Listed below are 11 crystals of space group Amm2 that contain nitrogen together with their maximum zone-centre phonon frequency without LO shift, Young's modulus, bulk modulus and Poisson's ratio. All values were obtained from PBEsol calculations performed in VASP.

\begin{tabular}{lrrrr}
\hline
crystal & max. phonon at Γ, no LO shift (cm⁻¹) & Young's modulus (GPa) & bulk modulus (GPa) & Poisson's ratio \\
\hline
AlB3N4 & 1070 & 522.30 & 307.61 & 0.2170 \\
ZrTi3N2 & 620 & 295.86 & 207.31 & 0.2621 \\
AlGaB2N4 & 940 & 439.36 & 266.57 & 0.2253 \\
ZrPN3 & 1081 & 153.17 & 170.02 & 0.3498 \\
ZrHf3CN & 629 & 269.83 & 193.77 & 0.2679 \\
HfTi3N2 & 631 & 299.50 & 213.86 & 0.2666 \\
TiNb2CN2 & 608 & 424.89 & 293.19 & 0.2585 \\
Nb2WCN2 & 652 & 595.67 & 357.06 & 0.2220 \\
Ta2MoCN2 & 765 & 465.50 & 325.21 & 0.2614 \\
Ta2NbN3 & 591 & 603.53 & 355.86 & 0.2173 \\
V3CN2 & 743 & 401.75 & 296.80 & 0.2744 \\
\hline
\end{tabular}

In general, a higher Poisson's ratio is accompanied by a lower Young's modulus, with some exceptions. V3CN2 and ZrTi3N2 run against the tendency: with a Poisson's ratio of 0.2744 against 0.2621, V3CN2 has the higher Poisson's ratio, whereas its Young's modulus, 401.75 GPa against 295.86 GPa, is higher.